Crystals of space group P3m1 compared by density and volume per atom

MACE calculations with MACE-MPA-0 gave the density and volume per atom of the 17 crystals of space group P3m1 in the table.

```
crystal     density (g/cm³)  volume per atom (Å³)
Ta2NbCN2              12.37                11.074
Co3Cu4Pt              10.57                12.292
TiTa2V5C4              8.28                11.914
ZrHfGeO6               7.67                10.549
LuScO3                 7.42                11.996
Sn2C                   6.57                21.014
In3Sb2N                5.81                28.689
Al2CoCu                5.49                13.350
Al3In3B2N8             5.12                11.336
AlIn2Sb2As             5.02                31.681
Mg3BiSb                4.79                27.988
ZnCd3S4                4.46                24.733
Zn5CdS6                4.13                21.181
YAlAs2                 3.87                28.532
Ba2SO                  3.85                34.822
NaAsTeSe               3.74                33.758
Al2SbP                 3.45                24.891
```

In this table, a larger volume per atom usually comes with a lower density. An exception: In3Sb2N has a larger volume per atom than Zn5CdS6 (28.689 Å³ against 21.181 Å³), yet its density is higher (5.81 g/cm³ against 4.13 g/cm³). The higher density of In3Sb2N despite its larger volume per atom comes from its heavier atoms: 100.3 u on average, against 52.6 u for Zn5CdS6. AlIn2Sb2As is another exception: its volume per atom is larger than that of Al2SbP (31.681 Å³ against 24.891 Å³), yet its density, 5.02 g/cm³, is higher than the 3.45 g/cm³ of Al2SbP. Although its atoms take up more room, AlIn2Sb2As is denser than Al2SbP. The reason is the mean atomic mass, 95.8 u for AlIn2Sb2As against 51.7 u for Al2SbP, since density is mean atomic mass over volume per atom. Crystals that contain carbon (3 in the table) average 9.07 g/cm³ in density, while the others average 5.38 g/cm³.